For each of 10 point defects in crystals that contain chlorine, the maximum atomic spin moment and gap between filled and empty levels were calculated with PBE using the unnamed plane-wave code and are given in the table below.

```
crystal	crystal structure	defect	max. spin moment of an atom (μB)	gap between filled and empty levels (eV)
Cs2Rb2BrCl3	Pmm2	Cl vacancy (next to 2 Br, 4 Cl, 4 Cs and 4 Rb), +0.8% biaxial strain in the (100) plane, cell of 31 atoms	0.02	0.133
La2SbClF2	P4mm	F vacancy, cell of 23 atoms	0.06	0.111
BaSrCa2N2Cl2	R3m	Te-doped, cell of 32 atoms	0.17	0.000
LiAgCl2	Pmn2_1	Cl interstitial, +0.5% biaxial strain in the (001) plane, cell of 33 atoms	0.21	0.067
Pb2BrClF2	P4mm	O-doped, cell of 24 atoms	0.37	0.322
Cd2AgCCl	P4mm	Ni-doped, cell of 30 atoms	0.61	0.000
LaClO	P4/nmm	S-doped, cell of 48 atoms	0.62	0.470
Ti2Br3Cl3	–	Ru-doped, sheet, cell of 32 atoms	0.77	0.000
CoCl2	–	Co-on-Cl antisite, sheet, cell of 36 atoms	2.50	0.135
MgMnZn2Cl8	–	Al-doped, sheet, cell of 36 atoms	4.19	0.000
```

Sorting by maximum atomic spin moment gives no clear ordering of the gap between filled and empty levels.